Computed longitudinal speed of sound and lattice parameter a: crystals of space group Fm-3m that contain hydrogen

For 8 crystals of space group Fm-3m that contain hydrogen, longitudinal speed of sound and lattice parameter a were calculated with PBEsol, using Quantum ESPRESSO.

| crystal | longitudinal speed of sound (km/s) | a (Å) |
|---|---|---|
| Ca2FeH6 | 6.7 | 6.926 |
| Mg2RuH6 | 6.5 | 6.577 |
| Ca2RuH6 | 5.9 | 7.122 |
| Ca2OsH6 | 4.9 | 7.149 |
| Sr2RuH6 | 4.7 | 7.519 |
| Ba2RuH6 | 3.8 | 7.949 |
| Rb2PtH6 | 2.5 | 8.421 |
| Cs2PtH6 | 2.2 | 8.839 |

Where the longitudinal speed of sound is higher, the lattice parameter a is usually smaller. Ca2FeH6 does not fit this trend. Its longitudinal speed of sound is higher than that of Mg2RuH6 (6.7 km/s against 6.5 km/s), yet its lattice parameter a is larger (6.926 Å against 6.577 Å).